### Table of density, minimum direct gap and effective hole mass: crystals of space group Pm

The table lists the density, minimum direct gap and effective hole mass of 10 crystals of space group Pm, calculated with rVV10 in the unnamed code. Unlike the other columns, the mean atomic mass follows directly from the formula.

\begin{tabular}{lrrrr}
\hline
crystal & density (g/cm³) & minimum direct gap (eV) & mean atomic mass (u) & hole mass (mₑ) \\
\hline
SnPb5O6 & 8.470 & 1.598 & 104.2 & 1.8 \\
CrMo3O12 & 4.357 & 1.378 & 33.2 & 1.8 \\
Cr3WO12 & 4.530 & 1.337 & 33.2 & 2.3 \\
Bi4Se3S3 & 6.987 & 1.064 & 116.9 & 0.8 \\
CdHg3O4 & 9.971 & 0.960 & 97.3 & 1.3 \\
Pt2Sn2Se5S3 & 6.570 & 0.929 & 93.2 & 0.4 \\
Ge4TeSe2S & 4.898 & 0.735 & 76.0 & 0.5 \\
Al2Bi2Te3S3 & 5.701 & 0.606 & 95.1 & 0.4 \\
Y2Bi2Te3S3 & 5.781 & 0.577 & 107.5 & 0.5 \\
Pb4Te2SeS & 7.455 & 0.576 & 149.4 & 0.2 \\
\hline
\end{tabular}

At 2.3 mₑ, the effective hole mass of Cr3WO12 is the largest in the set, and at 0.2 mₑ, that of Pb4Te2SeS is the smallest. In most pairs, the crystal with the larger effective hole mass also has the larger minimum direct gap. Y2Bi2Te3S3 and Pt2Sn2Se5S3 run against this tendency: Y2Bi2Te3S3 has the larger effective hole mass (0.5 mₑ against 0.4 mₑ), yet its minimum direct gap is smaller, 0.577 eV against 0.929 eV.